**Computed values of lattice parameter b, lattice parameter c and volume per atom for crystals of space group Pmmn that contain carbon**

In the table that follows, 8 crystals of space group Pmmn that contain carbon are listed together with their lattice parameter b, lattice parameter c and volume per atom, as calculated with PBEsol in VASP.

\begin{tabular}{lrrr}
\hline
crystal & b (Å) & c (Å) & volume per atom (Å³) \\
\hline
Ti2CN & 4.2448 & 6.0222 & 9.598 \\
RuC2 & 4.3321 & 5.0232 & 9.227 \\
TiTaC2 & 4.3824 & 6.1747 & 10.470 \\
Nb2CN & 4.3969 & 6.2744 & 10.780 \\
HfTiC2 & 4.4763 & 6.2963 & 11.108 \\
ScTaC2 & 4.4915 & 6.4169 & 11.454 \\
Hf2CN & 4.5409 & 6.4468 & 11.789 \\
ZrTiC2 & 4.8156 & 5.6936 & 11.232 \\
\hline
\end{tabular}

The lattice parameter c ranges from 5.0232 Å for RuC2 to 6.4468 Å for Hf2CN. The volume per atom and the lattice parameter c are broadly related in the same sense, a larger volume per atom usually going with a larger lattice parameter c. The tendency does not hold for ZrTiC2 and TiTaC2. Here ZrTiC2 has the larger volume per atom (11.232 Å³, against 10.470 Å³ for TiTaC2), but its lattice parameter c, 5.6936 Å, is smaller than the 6.1747 Å found for TiTaC2.